The table below lists the minimum direct gap, shear modulus and elastic constant C12 of 9 crystals that contain indium, all calculated with optB88-vdW in CP2K.

```json
[
  {"crystal": "InAlN2", "structure": "P3m1", "minimum direct gap (eV)": 0.9, "shear modulus (GPa)": 75.3, "C12 (GPa)": 98.08},
  {"crystal": "ScInN2", "structure": "P3m1", "minimum direct gap (eV)": 1.4, "shear modulus (GPa)": 46.6, "C12 (GPa)": 114.13},
  {"crystal": "LiInSi", "structure": "half-Heusler", "minimum direct gap (eV)": 0.2, "shear modulus (GPa)": 39.2, "C12 (GPa)": 24.50},
  {"crystal": "AlInAsP", "structure": "P3m1", "minimum direct gap (eV)": 0.5, "shear modulus (GPa)": 33.4, "C12 (GPa)": 42.14},
  {"crystal": "InAgO2", "structure": "R-3m", "minimum direct gap (eV)": 0.9, "shear modulus (GPa)": 21.7, "C12 (GPa)": 68.40},
  {"crystal": "InS", "structure": "R3m", "minimum direct gap (eV)": 0.5, "shear modulus (GPa)": 16.5, "C12 (GPa)": 23.98},
  {"crystal": "GaInSe2", "structure": "P-6m2", "minimum direct gap (eV)": 0.2, "shear modulus (GPa)": 16.4, "C12 (GPa)": 20.93},
  {"crystal": "LiInSe2", "structure": "P-4m2", "minimum direct gap (eV)": 1.1, "shear modulus (GPa)": 14.7, "C12 (GPa)": 16.04},
  {"crystal": "InSe", "structure": "P6_3/mmc", "minimum direct gap (eV)": 0.2, "shear modulus (GPa)": 12.9, "C12 (GPa)": 19.71}
]
```

Across the table, the shear modulus was generally higher for crystals whose elastic constant C12 was higher. Comparing InAgO2 with LiInSi went against the tendency: the elastic constant C12 of InAgO2 was higher (68.40 GPa against 24.50 GPa), yet its shear modulus was lower (21.7 GPa against 39.2 GPa).